This table gathers calculated values of mean nearest-neighbour distance and bulk modulus for 8 crystals that contain sulfur. The calculations used MACE-MPA-0 and were run in MACE.

```
crystal           mean nearest-neighbour distance (Å)  bulk modulus (GPa)
MgCuSeS (P3m1)                                 2.3791                54.0
HfSnS4 (I-4)                                   2.4110                 5.9
Zn2HgSeS2 (P3m1)                               2.4310                54.1
AlInS3 (R3c)                                   2.4320                80.7
Zr4SeC2S (P-3m1)                               2.4395               160.6
Zn2HgSe2S (Imm2)                               2.4759                53.6
KNaPt4Se3S3 (Cm)                               2.5176                21.9
Cd2PbS3 (P-3m1)                                2.7942                63.6
```

The bulk modulus does not follow the mean nearest-neighbour distance in any obvious way here. For Zn2HgSeS2 and Zr4SeC2S, the mean nearest-neighbour distance is almost the same (2.4310 Å and 2.4395 Å), while the bulk modulus differs markedly (54.1 GPa and 160.6 GPa). The mean nearest-neighbour distance ranges from 2.3791 Å for MgCuSeS to 2.7942 Å for Cd2PbS3.